The table below lists the elastic constant C11, elastic constant C13, formation energy and shear modulus of 14 crystals that contain silicon, as calculated with PBEsol in the unnamed plane-wave code.

| crystal | structure | C11 (GPa) | C13 (GPa) | formation energy (eV/atom) | shear modulus (GPa) |
|---|---|---|---|---|---|
| Hf2SiGeSe2 | P-4m2 | 222.73 | 84.67 | -1.05 | 82.32 |
| Si3N4 | P31c | 403.34 | 127.21 | -1.22 | 130.43 |
| Zn2SiGeSb4 | I-4 | 82.71 | 40.61 | 0.04 | 30.52 |
| WSiGe | P3_212 | 379.59 | 143.60 | -0.13 | 130.28 |
| Mo2SiP | P-6m2 | 328.06 | 179.54 | -0.58 | 131.06 |
| Ti3Nb3SiGe2 | P-62m | 289.45 | 128.58 | -0.67 | 89.41 |
| Si3Ge6SnPb2 | P31m | 98.68 | 26.37 | 0.22 | 31.12 |
| TiSiO4 | P-3m1 | 150.41 | 90.47 | -2.87 | 29.46 |
| Si8GeSnC10 | R3m | 444.77 | 60.92 | -0.03 | 163.24 |
| NiRu2Si6 | I4/mmm | 197.76 | 170.03 | -0.39 | 38.46 |
| MoSi2 | P6_222 | 435.84 | 130.69 | -0.58 | 159.45 |
| Nb2CoNi2Si4 | P3m1 | 242.33 | 141.49 | -0.27 | 56.95 |
| SiGe7 | P3m1 | 142.94 | 28.47 | 0.01 | 49.65 |
| Ir3Si2 | P-3m1 | 440.83 | 212.20 | -0.65 | 112.86 |

A tendency can be seen in the table: a higher shear modulus mostly comes with a higher elastic constant C11. Not every pair follows this pattern. For Mo2SiP the shear modulus is 131.06 GPa and for Ir3Si2 it is 112.86 GPa, so Mo2SiP has the higher shear modulus, yet the elastic constant C11 of Mo2SiP, 328.06 GPa, is lower than the 440.83 GPa of Ir3Si2. The shear modulus is highest for Si8GeSnC10, at 163.24 GPa, and lowest for TiSiO4, at 29.46 GPa.